For 9 films with (001) faces that contain oxygen, the mean nearest-neighbour distance, surface energy and ionisation energy given below were calculated with WC, using SIESTA.

```
crystal       crystal structure    film  mean nearest-neighbour distance (Å)  surface energy (J/m²)  ionisation energy (eV)
LiAlO2(001)            P4_12_12   6.3 Å                                 1.76                  1.817                     6.4
SnO2(001)                rutile   6.4 Å                                 2.02                  1.797                     6.9
CrO2(001)              P4_2/mnm   5.8 Å                                 1.76                  1.538                     6.1
LaNbO4(001)              I4_1/a   5.7 Å                                 1.95                  0.736                     6.6
La4Y2O9(001)               C2/m   8.8 Å                                 2.29                  0.735                     4.8
Ba2SnO4(001)             I4/mmm  20.2 Å                                 2.25                  0.631                     3.5
BaO(001)              rock salt   5.5 Å                                 2.47                  0.441                     2.4
WPbO4(001)               I4_1/a  11.9 Å                                 1.92                  0.323                     7.0
CO2(001)               P4_12_12  12.7 Å                                 1.36                 -0.151                     8.8
```

The table shows a tendency for the mean nearest-neighbour distance and the ionisation energy to vary in opposite directions. SnO2(001) departs from this tendency: its mean nearest-neighbour distance is larger than that of CrO2(001) (2.02 Å against 1.76 Å), yet its ionisation energy is higher (6.9 eV against 6.1 eV). The highest and lowest values of the ionisation energy are those of CO2(001) (8.8 eV) and BaO(001) (2.4 eV).